For 8 films that contain potassium, this entry gives mean nearest-neighbour distance, electron affinity and band gap as obtained from PBEsol calculations in the unnamed plane-wave code.

| crystal | crystal structure | film | mean nearest-neighbour distance (Å) | electron affinity (eV) | band gap (eV) |
|---|---|---|---|---|---|
| KSbO3(10-11) | R-3 | 4.5 Å | 2.07 | 3.16 | 2.5 |
| KAgSb2S4(100) | C2 | 6.8 Å | 2.52 | 3.28 | 1.5 |
| KNa2SbS4(001) | I-42m | 3.9 Å | 2.58 | 3.84 | 2.4 |
| KAuS(100) | Cmcm | 9.4 Å | 2.59 | 2.38 | 1.9 |
| K2HfSb2S6(10-10) | P-3 | 17.6 Å | 2.61 | 2.63 | 1.6 |
| K2Na3Cl5(100) | I4/mmm | 4.2 Å | 2.74 | 1.65 | 4.6 |
| KNa2Cl3(010) | Immm | 11.8 Å | 2.84 | 1.49 | 4.9 |
| Cs3K2AgSb2(11-20) | R-3m | 9.3 Å | 3.20 | 2.34 | 0.3 |

In this set the mean nearest-neighbour distance is largest for Cs3K2AgSb2(11-20) (3.20 Å) and smallest for KSbO3(10-11) (2.07 Å). In most cases, a crystal whose electron affinity is larger has a smaller mean nearest-neighbour distance. Against the trend, KNa2SbS4(001) combines a larger electron affinity than KSbO3(10-11) (3.84 eV versus 3.16 eV) with a larger mean nearest-neighbour distance (2.58 Å versus 2.07 Å). KAuS(100) and Cs3K2AgSb2(11-20) have nearly the same electron affinity, 2.38 eV and 2.34 eV, but clearly different mean nearest-neighbour distances, 2.59 Å and 3.20 Å.